# Table of effective electron mass and volume per atom for crystals of three elements

The table below gives the effective electron mass and volume per atom of 10 crystals of three elements, calculated with HSE06+D3(BJ) in the unnamed code.

| crystal | electron mass (mₑ) | volume per atom (Å³) |
|---|---|---|
| Sn4TeS7 (Fmm2) | 0.205 | 26.095 |
| Ga2Se3S2 (Cm) | 0.224 | 22.168 |
| Ga2SeS4 (C2/m) | 0.311 | 21.004 |
| SiGe3S8 (I-42m) | 0.333 | 21.088 |
| Sn3SeS5 (R3) | 0.360 | 22.266 |
| ZnSiSe3 (R-3) | 0.392 | 20.142 |
| SiGeS4 (I4_1/a) | 0.397 | 20.738 |
| MgH6C2 (P2_1/c) | 0.472 | 8.216 |
| Hf3SeS5 (R3) | 0.553 | 21.700 |
| H6Se4C13 (P-1) | 2.935 | 13.374 |

The effective electron mass and the volume per atom tend to move in opposite directions: crystals with a larger effective electron mass mostly show a smaller volume per atom. For Hf3SeS5 and ZnSiSe3 the tendency is reversed. The effective electron mass is 0.553 mₑ for Hf3SeS5 and 0.392 mₑ for ZnSiSe3, while the volume per atom is 21.700 Å³ and 20.142 Å³, so that the volume per atom of Hf3SeS5 is larger despite its larger effective electron mass. The effective electron mass is largest for H6Se4C13 and smallest for Sn4TeS7, at 2.935 mₑ and 0.205 mₑ.